A comparison of crystals that contain indium by effective hole mass, effective electron mass and band gap

The table below lists the effective hole mass, effective electron mass and band gap of 9 crystals that contain indium, all of which I calculated with PBE in GPAW. For the geometry of each crystal I used structures relaxed earlier with LDA.

```
crystal              hole mass (mₑ)  electron mass (mₑ)  band gap (eV)
ScAl6Ga3In2P12 (P1)           0.462               0.322          1.586
AlInO3 (R3c)                  2.673               0.304          2.667
Ga2In4As3P3 (Cm)              0.090               0.040          0.435
AlGaIn4N6 (P3m1)              0.177               0.065          0.373
GaInN2 (P3m1)                 0.199               0.071          0.468
GaIn5P6 (Pm)                  0.161               0.075          0.816
InBN2 (P3m1)                  0.404               0.188          0.873
In4AsP3 (Amm2)                0.108               0.045          0.547
ScAl2InN4 (P3m1)              0.841               0.299          1.664
```

- The band gap ranges from 0.373 eV for AlGaIn4N6 to 2.667 eV for AlInO3.
- Crystals with a larger band gap mostly have a larger effective electron mass as well, though this is a tendency and not a strict rule.
- I noticed at least one case that does not fit. With 2.667 eV, the band gap of AlInO3 is larger than the 1.586 eV of ScAl6Ga3In2P12, but the effective electron mass of AlInO3 is smaller, at 0.304 mₑ against 0.322 mₑ.
- I split the table into the 4 crystals that contain aluminium and the rest. The first group has a mean band gap of 1.573 eV, the second one of 0.628 eV.